**Calculated band gap and effective electron mass of crystals that contain indium**

For this numerical experiment the band gap and effective electron mass of 11 crystals that contain indium were calculated with WC, using GPAW, and the results are collected in the following table. All calculations start from crystal structures that had been relaxed beforehand with r2SCAN. Unlike the other columns, the mean atomic mass was not calculated but derived from the formula of each crystal.

| crystal | structure | band gap (eV) | mean atomic mass (u) | electron mass (mₑ) |
|---|---|---|---|---|
| Al3In3WO12 | R3 | 2.80 | 42.2 | 0.35 |
| LiInSe2 | Pna2_1 | 1.60 | 69.9 | 0.21 |
| AlInP2 | P-4m2 | 1.31 | 50.9 | 0.21 |
| GaInP2 | P-4m2 | 0.89 | 61.6 | 0.07 |
| Ga3InP4 | P3m1 | 0.83 | 56.0 | 0.15 |
| Ga3InN4 | P3m1 | 0.67 | 47.5 | 0.11 |
| Ga2InAsP2 | I-4m2 | 0.66 | 65.2 | 0.06 |
| InCu2BTe4 | I-4 | 0.63 | 95.4 | 0.07 |
| NaIn2AgSe4 | I-4 | 0.58 | 84.5 | 0.10 |
| Ga3In3AsP5 | P3m1 | 0.52 | 65.3 | 0.05 |
| GaIn5P6 | P3m1 | 0.39 | 69.1 | 0.06 |

Crystals with a larger band gap tend to have a larger effective electron mass as well, although the trend is not strict. An exception to the trend appears when GaInP2 is compared with Ga3InN4. The band gap of GaInP2, 0.89 eV, is larger than that of Ga3InN4, 0.67 eV, and still its effective electron mass is smaller, 0.07 mₑ against 0.11 mₑ. The effective electron mass spans a range from 0.05 mₑ for Ga3In3AsP5 up to 0.35 mₑ for Al3In3WO12. Splitting the table into the 6 crystals that contain gallium and the rest, we obtain mean effective electron mass values of 0.08 mₑ and 0.19 mₑ, respectively.

It is known that WC usually gives band gaps smaller than those found in measurements.